# A look at volume per atom and formation energy in crystals of space group Ibam

Here are 11 crystals of space group Ibam with their volume per atom and formation energy. Every value comes from a PBE calculation run in VASP.

```
crystal	volume per atom (Å³)	formation energy (eV/atom)
KAuS5	27.8	-0.347
NaAlHg2As2	25.7	-0.163
Ba2Fe3As4	23.1	-0.595
Dy2V5Rh3	17.8	-0.194
La2Co3Si2Ge3	17.0	-0.634
Sm2Mn3Si5	15.9	-0.556
Nd2Co3Si5	15.7	-0.717
Ho2Ni5Re4	15.1	-0.008
Tb2Co3P5	14.4	-0.872
Tm2CoB4	14.3	-0.038
Ho2Fe4Si5	14.3	-0.417
```

- Take Tb2Co3P5 and Tm2CoB4. Their volumes per atom are almost equal, at 14.4 Å³ and 14.3 Å³, while their formation energies, at −0.872 eV/atom and −0.038 eV/atom, are clearly different.
- In this table, volume per atom and formation energy show no clear connection.
- Among the 4 crystals that contain cobalt, the mean volume per atom is 15.3 Å³. The remaining crystals average 20.0 Å³.